### Table of volume per atom and lattice parameter b for crystals of space group Cmcm that contain boron

For 7 crystals of space group Cmcm that contain boron I ran LDA calculations in SIESTA. The table shows the resulting volume per atom and lattice parameter b.

| crystal | volume per atom (Å³) | b (Å) |
|---|---|---|
| NiB | 7.675 | 7.244 |
| TiB | 10.191 | 8.362 |
| WB | 10.108 | 8.409 |
| MoB | 10.040 | 8.425 |
| TaB | 10.878 | 8.589 |
| NbB | 11.067 | 8.648 |
| HfB | 12.353 | 8.994 |

The volume per atom ranges from 7.675 Å³ for NiB up to 12.353 Å³ for HfB. In general, the lattice parameter b and the volume per atom go up together here. Where the lattice parameter b is larger, the volume per atom tends to be larger too. It doesn't hold for every pair. For MoB I get a lattice parameter b of 8.425 Å and a volume per atom of 10.040 Å³, for TiB a lattice parameter b of 8.362 Å and a volume per atom of 10.191 Å³, so MoB has the larger lattice parameter b but its volume per atom is smaller.

Because LDA usually underestimates volumes slightly, the densities here are likely a little high.